Computed electron affinity, ionisation energy and minimum direct gap of films that contain selenium

Calculations with GPAW 26.7.0 at the revPBE level supply the electron affinity, ionisation energy and minimum direct gap of the 14 films that contain selenium assembled in the table. All crystals were first relaxed at the PBEsol level, and these structures were then used throughout.

<table>
<tr><th>crystal</th><th>crystal structure</th><th>film</th><th>electron affinity (eV)</th><th>ionisation energy (eV)</th><th>minimum direct gap (eV)</th></tr>
<tr><td>Ge3Sn3Te3SeS2(010)</td><td>Cm</td><td>6.2 Å</td><td>3.7</td><td>4.293</td><td>0.60</td></tr>
<tr><td>PbSe(110)</td><td>rock salt</td><td>4.3 Å</td><td>2.9</td><td>4.491</td><td>1.81</td></tr>
<tr><td>Pb2SeS(11-20)</td><td>R-3m</td><td>4.3 Å</td><td>2.8</td><td>4.493</td><td>1.85</td></tr>
<tr><td>Na2CdSnSe4(010)</td><td>C2/m</td><td>9.9 Å</td><td>4.2</td><td>4.725</td><td>0.56</td></tr>
<tr><td>CdPbSeS(11-20)</td><td>R3m</td><td>8.1 Å</td><td>3.4</td><td>4.753</td><td>1.71</td></tr>
<tr><td>LaBiSe2O(100)</td><td>P4/nmm</td><td>8.2 Å</td><td>4.0</td><td>4.836</td><td>0.81</td></tr>
<tr><td>Zn2TeSe(110)</td><td>–</td><td>8 Å, Te at the surface</td><td>3.1</td><td>4.936</td><td>1.81</td></tr>
<tr><td>Zn2SeO(110)</td><td>–</td><td>8 Å, O at the surface</td><td>4.6</td><td>5.276</td><td>0.64</td></tr>
<tr><td>ZnCdTeSe(11-20)</td><td>P3m1</td><td>8.5 Å</td><td>3.6</td><td>5.344</td><td>1.75</td></tr>
<tr><td>ZnHgSe2(11-20)</td><td>P3m1</td><td>8.3 Å</td><td>4.1</td><td>5.508</td><td>1.38</td></tr>
<tr><td>ZnSe(110)</td><td>–</td><td>8 Å, Se at the surface</td><td>3.5</td><td>5.594</td><td>2.05</td></tr>
<tr><td>Mg2Zn2TeSe3(11-20)</td><td>–</td><td>8 Å, Te at the surface</td><td>3.3</td><td>5.847</td><td>2.51</td></tr>
<tr><td>MgZnSe2(11-20)</td><td>–</td><td>8 Å, Se at the surface</td><td>3.4</td><td>5.953</td><td>2.56</td></tr>
<tr><td>Zn4SeS3(11-20)</td><td>P3m1</td><td>5.7 Å</td><td>3.2</td><td>5.978</td><td>2.73</td></tr>
</table>

Taken together, the entries show the electron affinity falling as the minimum direct gap grows in most cases, so that a larger minimum direct gap mostly goes with a smaller electron affinity. One pair that goes against it is MgZnSe2(11-20) and PbSe(110). Although MgZnSe2(11-20) has the larger minimum direct gap, 2.56 eV compared with 1.81 eV, its electron affinity of 3.4 eV is larger than the 2.9 eV of PbSe(110). For the 8 crystals that contain zinc, the mean minimum direct gap comes to 1.93 eV, and for the remaining crystals to 1.22 eV. Of the crystals in the table, Zn4SeS3(11-20) has the largest minimum direct gap, at 2.73 eV, while Na2CdSnSe4(010) has the smallest, at 0.56 eV.